### Computed bulk modulus and c-axis lattice thermal conductivity at 300 K for a set of crystals that contain gallium

For 12 crystals that contain gallium, the bulk modulus and c-axis lattice thermal conductivity at 300 K were calculated with PBEsol. The program used was the unnamed code. The table below shows the results.

<table>
<tr><th>crystal</th><th>structure</th><th>bulk modulus (GPa)</th><th>c-axis lattice thermal conductivity at 300 K (W/(m K))</th></tr>
<tr><td>AlGaIn4N6</td><td>P3m1</td><td>150.00</td><td>36.97</td></tr>
<tr><td>GaAlAs2</td><td>P-4m2</td><td>70.77</td><td>34.09</td></tr>
<tr><td>GaIn6P7</td><td>R3m</td><td>68.32</td><td>30.82</td></tr>
<tr><td>Ga5Sb4As</td><td>R3m</td><td>54.28</td><td>16.37</td></tr>
<tr><td>Ga2In4As3P3</td><td>P3m1</td><td>63.67</td><td>11.23</td></tr>
<tr><td>AlGaInSb3</td><td>P3m1</td><td>48.58</td><td>10.71</td></tr>
<tr><td>ScGaIn2O6</td><td>P-6m2</td><td>174.58</td><td>10.59</td></tr>
<tr><td>Al2GaIn2As5</td><td>R3m</td><td>63.76</td><td>9.55</td></tr>
<tr><td>Ga3In5Sb8</td><td>I-4m2</td><td>45.17</td><td>9.45</td></tr>
<tr><td>Al3Ga2InSb6</td><td>P3m1</td><td>50.41</td><td>8.90</td></tr>
<tr><td>GaIn2Sb3</td><td>I-4m2</td><td>45.15</td><td>8.18</td></tr>
<tr><td>Ga3In2Sb5</td><td>I-4m2</td><td>47.34</td><td>7.51</td></tr>
</table>

The c-axis lattice thermal conductivity at 300 K is highest for AlGaIn4N6, at 36.97 W/(m K), and lowest for Ga3In2Sb5, at 7.51 W/(m K). In general, the c-axis lattice thermal conductivity at 300 K is higher where the bulk modulus is higher, although there are exceptions. ScGaIn2O6 and GaIn6P7 do not follow this tendency. ScGaIn2O6 has the higher bulk modulus (174.58 GPa against 68.32 GPa), but its c-axis lattice thermal conductivity at 300 K is lower (10.59 W/(m K) against 30.82 W/(m K)). If we take the 6 crystals that contain antimony, their average c-axis lattice thermal conductivity at 300 K is 10.19 W/(m K). The remaining crystals average 22.21 W/(m K).